This table covers 9 crystals that contain cadmium. It gives their elastic constant C12 and shear modulus, calculated with PBE. The program was VASP 6.6.1.

```
crystal	structure	C12 (GPa)	shear modulus (GPa)
MgCdS2	R3m	42	18
MnCdTe2	R3m	30	13
LiMgCdPd	F-43m	61	23
Cd2TeSe	P3m1	32	14
Cd2TeS	R3m	31	14
Cs2CdCl2F2	I4/mmm	6	8
SrAlCdSi2	P3m1	39	24
MnCdS2	P-3m1	60	21
CdHgTeS	P-4m2	24	13
```

The shear modulus and the elastic constant C12 tend to rise together. A higher shear modulus usually comes with a higher elastic constant C12. Compare SrAlCdSi2 and MnCdS2. The shear modulus of SrAlCdSi2 is higher: 24 GPa against 21 GPa. But its elastic constant C12 is lower: 39 GPa against 60 GPa. Of all entries, LiMgCdPd has the highest elastic constant C12: 61 GPa. At the other end is Cs2CdCl2F2, with 6 GPa.